Calculated maximum atomic spin moment and band gap of crystals that contain sulfur

The table holds calculated maximum atomic spin moment and band gap of 6 crystals that contain sulfur. Method: revTPSS. Program: VASP 6.6.1. Before these calculations, the structures had been relaxed with PBE. The column for mean atomic mass is not a result of the calculations. It is taken from the formula.

```
crystal   structure  mean atomic mass (u)  max. spin moment of an atom (μB)  band gap (eV)
MnSO4          Cmcm                 25.17                               4.6            2.0
VInSi2S2       P4mm                 47.68                               0.8            0.0
VSi2BiS2       P4mm                 63.37                               1.2            0.0
Cr2HgS4      spinel                 61.83                               3.0            0.0
Cr2CdS4      spinel                 49.23                               3.0            0.8
VWS4           Cmmm                 60.50                               0.7            0.0
```

MnSO4 has the largest maximum atomic spin moment in the table, 4.6 μB. The smallest maximum atomic spin moment belongs to VWS4, with 0.7 μB. Where the band gap is larger, the maximum atomic spin moment is mostly larger too. The crystals that contain vanadium number 3. Their maximum atomic spin moment is 0.9 μB on average, against 3.5 μB for the others.